Crystals that contain nickel: density and maximum zone-centre phonon frequency without LO shift

The following table holds calculated values. It gives the density and maximum zone-centre phonon frequency without LO shift for 12 crystals that contain nickel. The calculations used PET-OMat-S in UPET 0.3.1.

| crystal | structure | density (g/cm³) | max. phonon at Γ, no LO shift (cm⁻¹) |
|---|---|---|---|
| Sm2NiSnO6 | P4/mmm | 7.54 | 830 |
| InNiSn | half-Heusler | 8.02 | 164 |
| CrNiB8 | P2/m | 4.44 | 857 |
| Ti2AlNi2Sb | R3m | 6.05 | 317 |
| Cd4Ni3 | C2/m | 8.40 | 228 |
| CoNi2Sn | Heusler | 9.34 | 215 |
| Y2Ni2SiTe | R3m | 6.21 | 271 |
| In2Ni | P4/mmm | 7.90 | 197 |
| CoNi2Cu3 | Cm | 8.94 | 267 |
| Al4Ni3Ag | Cmmm | 6.23 | 346 |
| Mn3CoNi2P3 | Amm2 | 7.07 | 402 |
| ZnNiSi2O6 | C2/c | 4.08 | 1038 |

No crystal in the table has a density above that of CoNi2Sn, which is 9.34 g/cm³. None has a density below that of ZnNiSi2O6, which is 4.08 g/cm³. Crystals with a higher density mostly have a lower maximum zone-centre phonon frequency without LO shift. Sm2NiSnO6 and Ti2AlNi2Sb form an exception. Sm2NiSnO6 has the higher density of the two, with 7.54 g/cm³ against 6.05 g/cm³. Its maximum zone-centre phonon frequency without LO shift, however, is higher, with 830 cm⁻¹ against 317 cm⁻¹. The 3 crystals that contain cobalt have a mean density of 8.45 g/cm³. The remaining crystals have a mean of 6.54 g/cm³.